This table gives calculated values of the minimum direct gaps for 7 crystals of four elements, obtained with LDA in PySCF 2.15.1. The crystal structures were relaxed beforehand with HSE06. No calculation is involved in the mean atomic mass, which follows from the composition given by the formula.

```
crystal             minimum direct gap (eV)  mean atomic mass (u)
CaNbNO2 (P4mm)                         1.87                  35.8
SrNbNO2 (P4mm)                         1.87                  45.3
SrSc2HfO6 (P4/mmm)                     1.78                  45.2
BaNbNO2 (P4mm)                         1.64                  55.2
SrSc2ZrO6 (P4/mmm)                     1.37                  36.5
Nb2Co2SiGe (P-4m2)                     1.20                  67.4
SrCa2PN (P4/mmm)                       0.16                  42.6
```

The 4 crystals that contain niobium have a mean minimum direct gap of 1.65 eV. For the others the mean is 1.10 eV. In this set of crystals, minimum direct gap and mean atomic mass appear to be unrelated.